All entries are calculated values: the elastic constant C44 and Young's modulus of 9 crystals of three elements, computed with PET-MAD-S 1.6 using UPET.

```
crystal   structure  C44 (GPa)  Young's modulus (GPa)
YHfC2          R-3m      116.0                  255.6
W2MoN3        P-62m       83.3                  327.9
RuWGe2      Heusler       75.0                  184.0
ZnSiN2         R-3m       50.3                  301.8
Sr2NF          R-3m       37.5                  100.2
Al3GaSb4      P-4m2       34.9                   68.0
Ge4Sn7C3        R3m       27.4                   87.2
GaIn6As7        R3m       22.3                   66.8
Ag2SnBi       P-6m2        1.7                   10.7
```

With 116.0 GPa, YHfC2 has the highest elastic constant C44 of all entries, whereas the elastic constant C44 of Ag2SnBi, 1.7 GPa, is the lowest. A higher Young's modulus is, for most entries, accompanied by a higher elastic constant C44. The trend does not hold for W2MoN3 and YHfC2. Although the Young's modulus of W2MoN3, 327.9 GPa, is higher than that of YHfC2, 255.6 GPa, the elastic constant C44 of W2MoN3 (83.3 GPa) is lower than that of YHfC2 (116.0 GPa).